### Calculated Debye temperature and shear modulus for crystals of three elements

This table lists the Debye temperature and shear modulus of 17 crystals of three elements. We calculate all values with PBEsol in the unnamed code.

| crystal | structure | elastic Debye temperature (K) | shear modulus (GPa) |
|---|---|---|---|
| SiSn3O8 | P2 | 573.6 | 95 |
| Ge2SnN4 | I-42d | 486.8 | 71 |
| GaCuO2 | R-3m | 474.6 | 62 |
| NbAlRh2 | P4/mmm | 474.2 | 114 |
| NbGaN2 | P3m1 | 445.6 | 61 |
| TaWMo4 | Cmmm | 409.5 | 125 |
| Th3YN4 | Pm-3m | 394.6 | 97 |
| NiPtAs4 | P2_1/c | 378.7 | 78 |
| ZrSiO4 | F-43m | 358.6 | 20 |
| Fe2CoPt5 | I4/mmm | 352.9 | 112 |
| Cu2PtRh | I-4m2 | 323.2 | 70 |
| BaSrO2 | P-3m1 | 320.8 | 38 |
| GaInAs2 | P3m1 | 269.4 | 31 |
| ScInTe2 | R-3m | 218.7 | 25 |
| NaBiSe2 | R-3m | 210.8 | 22 |
| Cd3PbTe4 | Pm-3m | 191.7 | 24 |
| K2Na3Br5 | I4/mmm | 191.0 | 10 |

At 573.6 K, the Debye temperature of SiSn3O8 is the highest in the table. K2Na3Br5 sits at the other end with 191.0 K. A higher Debye temperature generally goes with a higher shear modulus in this table. Compare GaCuO2 with Fe2CoPt5: GaCuO2 has a higher Debye temperature (474.6 K against 352.9 K), and still its shear modulus is lower (62 GPa against 112 GPa).